**The work function and density of states near the Fermi level of films with (0001) faces**

This table collects the calculated work function and density of states near the Fermi level of 10 films with (0001) faces. All values come from r2SCAN calculations carried out in GPAW. Before these calculations, the crystal structures were relaxed with PBE.

```
crystal         crystal structure                    film  work function (eV)  DOS within 0.2 eV of the Fermi level (states/eV per atom)
Ru(0001)                      hcp                   6.4 Å                 4.9                                                        0.9
AlCo2Si2(0001)              P-3m1                  18.5 Å                 5.1                                                        0.3
TaSi2(0001)                P6_422                  11.0 Å                 4.2                                                        0.7
Tl(0001)                      hcp                   8.3 Å                 3.7                                                        0.8
Cu(0001)                      hcp                  12.6 Å                 4.8                                                        0.3
Zr(0001)                   P6/mmm                   8.4 Å                 3.4                                                        1.2
Ag(0001)                        –  7 Å, Ag at the surface                 4.5                                                        0.3
NbSi2(0001)                P6_222                  11.0 Å                 4.1                                                        0.7
La(0001)                        –  9 Å, La at the surface                 3.2                                                        1.9
Au(0001)                      hcp                  12.2 Å                 5.3                                                        0.3
```

The values of work function span the interval between La(0001), with 3.2 eV, and Au(0001), with 5.3 eV. Where the work function is larger, the density of states near the Fermi level is generally lower. The tendency does not hold for Ru(0001) and TaSi2(0001). Here the crystal with the larger work function, Ru(0001) (4.9 eV against 4.2 eV), has the higher density of states near the Fermi level (0.9 states/eV per atom against 0.7 states/eV per atom).